On the electron affinity, mean nearest-neighbour distance and band gap of films that contain selenium

Below are electron affinity, mean nearest-neighbour distance and band gap of 11 films that contain selenium, all computed with r2SCAN using the unnamed plane-wave code.

```
crystal,crystal structure,film,electron affinity (eV),mean nearest-neighbour distance (Å),band gap (eV)
SnSeS(110),Imma,5.4 Å,4.673,2.52,1.27
Cd5TeSeS3(11-20),R3m,6.4 Å,3.911,2.54,1.95
ZnSe(11-20),R3m,8.0 Å,3.491,2.39,2.56
BiAsSe(110),Pnma,5.2 Å,3.225,2.55,1.21
BaSe2(010),C2/c,9.6 Å,3.266,2.68,1.19
InAgSe2(110),I-42d,12.9 Å,4.659,2.58,1.18
CuBSe2(110),I-42d,9.3 Å,3.916,2.11,1.34
Mg4Se3S(11-20),P-6m2,6.7 Å,2.799,2.52,2.96
Ba2CoAg2Se2O2(100),I4/mmm,4.0 Å,2.229,2.35,0.35
NaLuSeS(100),I4_1md,11.2 Å,2.695,2.69,2.64
MgSe(11-20),wurtzite,10.6 Å,3.021,2.53,3.50
```

No clear link between the band gap and the electron affinity appears here. BaSe2(010) and InAgSe2(110) have nearly the same band gap (1.19 eV, 1.18 eV) but clearly different electron affinities (3.266 eV, 4.659 eV).